This table holds 8 crystals that contain titanium. Each row gives the maximum zone-centre phonon frequency without LO shift, volume per atom and density, calculated with r2SCAN in the unnamed plane-wave code.

| crystal | max. phonon at Γ, no LO shift (cm⁻¹) | volume per atom (Å³) | density (g/cm³) |
|---|---|---|---|
| TiZnCuAgS4 (I-4) | 405 | 20.2 | 4.24 |
| ZrHf2TiN4 (I-4m2) | 550 | 11.3 | 10.16 |
| HfTi2MoN4 (I-4m2) | 585 | 10.2 | 8.67 |
| Ti2VCN2 (I4/mmm) | 692 | 9.3 | 5.54 |
| Ti3AlC (Pm-3m) | 693 | 14.5 | 4.19 |
| MgTi2GeO6 (R3) | 737 | 11.0 | 4.37 |
| ZrTiGe2O6 (Pmm2) | 837 | 13.3 | 4.74 |
| Ca2HfTiO6 (P4/mmm) | 841 | 12.6 | 5.31 |

As a rule, a higher density comes with a smaller volume per atom. The rule is a tendency, not a law. An exception is ZrHf2TiN4 against Ti2VCN2. Its density is higher (10.16 g/cm³ against 5.54 g/cm³), yet its volume per atom is larger (11.3 Å³ against 9.3 Å³).

ZrHf2TiN4 packs its atoms less tightly than Ti2VCN2 does, but it is still denser. The reason is mass: 69.0 u per atom on average for ZrHf2TiN4, 31.1 u for Ti2VCN2. With density as mass over volume per atom, the heavier atoms win. Compare TiZnCuAgS4 with Ti3AlC. The density is almost equal (4.24 g/cm³ and 4.19 g/cm³). The volume per atom is not (20.2 Å³ and 14.5 Å³). At the top of the density scale stands ZrHf2TiN4, with 10.16 g/cm³. At the bottom stands Ti3AlC, with 4.19 g/cm³. The mean density is 8.12 g/cm³ for the 3 crystals that contain nitrogen and 4.57 g/cm³ for all others.